Maximum shift of a host atom, density of states near the Fermi level and outward shift of the neighbours across oxygen vacancies in crystals that contain oxygen

We collect here the maximum shift of a host atom, density of states near the Fermi level and outward shift of the neighbours of 9 oxygen vacancies in crystals that contain oxygen. r2SCAN calculations in VASP provide every value.

<table>
<tr><th>crystal</th><th>crystal structure</th><th>defect</th><th>max. shift of a host atom (Å)</th><th>DOS within 0.4 eV of the Fermi level (states/eV per atom)</th><th>mean outward shift of neighbours (Å)</th></tr>
<tr><td>Mg2ZnHgO4</td><td>P4/mmm</td><td>O vacancy (next to 2 Hg and 4 Mg), cell of 31 atoms</td><td>0.9</td><td>0.00</td><td>−0.13</td></tr>
<tr><td>TiIr2WO8</td><td>Cmm2</td><td>O vacancy (site 2 of 4), cell of 23 atoms</td><td>0.6</td><td>0.10</td><td>−0.36</td></tr>
<tr><td>Hf5N5O2</td><td>C2/m</td><td>O vacancy, cell of 35 atoms</td><td>0.1</td><td>0.12</td><td>−0.02</td></tr>
<tr><td>HfTi2NbO8</td><td>Pmmm</td><td>O vacancy (next to 2 Nb and 1 Ti), cell of 35 atoms</td><td>0.2</td><td>0.22</td><td>−0.14</td></tr>
<tr><td>Sr2TiTaO6</td><td>P4/mmm</td><td>O vacancy (next to 1 Ta and 1 Ti), cell of 29 atoms</td><td>0.1</td><td>0.26</td><td>−0.05</td></tr>
<tr><td>Sr2TiNbO6</td><td>P4/mmm</td><td>O vacancy (next to 2 Nb), cell of 29 atoms</td><td>0.1</td><td>0.27</td><td>−0.10</td></tr>
<tr><td>Ba2TiNbO6</td><td>P4/mmm</td><td>O vacancy (next to 1 Nb and 1 Ti), cell of 29 atoms</td><td>0.0</td><td>0.30</td><td>0.04</td></tr>
<tr><td>ZrHfTa2O8</td><td>Pm</td><td>O vacancy (next to 1 Hf, 1 Ta and 2 Zr), cell of 23 atoms</td><td>0.2</td><td>0.32</td><td>−0.08</td></tr>
<tr><td>Sr3AlO</td><td>Pm-3m</td><td>O vacancy, cell of 39 atoms</td><td>0.1</td><td>0.69</td><td>0.13</td></tr>
</table>

The outward shift of the neighbours ranges from −0.36 Å for the O vacancy in TiIr2WO8 to 0.13 Å for the O vacancy in Sr3AlO. A larger outward shift of the neighbours usually goes with a smaller maximum shift of a host atom, although the trend is not strict. The O vacancy in Mg2ZnHgO4 and the O vacancy in TiIr2WO8 run against this trend: the O vacancy in Mg2ZnHgO4 has the larger outward shift of the neighbours (−0.13 Å against −0.36 Å), yet its maximum shift of a host atom is larger, 0.9 Å against 0.6 Å.